Using VASP with PBE, I obtained densities for 12 crystals of space group P-3m1. These are listed in the table. The mean atomic mass is not a result of the calculations. It follows directly from the formula.

```
crystal   mean atomic mass (u)  density (g/cm³)
In3Se                   105.86              6.1
TaSi                    104.52             10.2
Tb2GeO                  101.62              8.8
Zn5Cd2Te                 84.91              7.0
Zr2HfSi2                 83.42              5.5
Os2C3                    83.30             13.1
In2O                     81.88              6.3
Ti2Te2S                  76.60              5.5
Sr3Al2O                  55.47              3.5
GaB2As3                  52.68              5.2
Si3Ge2                   45.90              4.1
GaO3                     29.43              4.5
```

The largest value of density in this set, 13.1 g/cm³, is that of Os2C3. The smallest, 3.5 g/cm³, is that of Sr3Al2O. As a rule, the density is higher where the mean atomic mass is higher, though not in every case. An exception is In3Se: its mean atomic mass (105.86 u) is higher than that of Os2C3 (83.30 u), yet its density (6.1 g/cm³) is lower than that of Os2C3 (13.1 g/cm³). In3Se has the heavier atoms but is less dense than Os2C3. The reason is the volume: each atom of In3Se takes up 28.74 Å³, against 10.54 Å³ in Os2C3, and density is mean atomic mass divided by volume per atom. Zr2HfSi2 and Os2C3 have nearly the same mean atomic mass (83.42 u and 83.30 u), but clearly different densities: 5.5 g/cm³ and 13.1 g/cm³.

The densities here are likely slightly too low, since PBE usually gives volumes slightly larger than measured.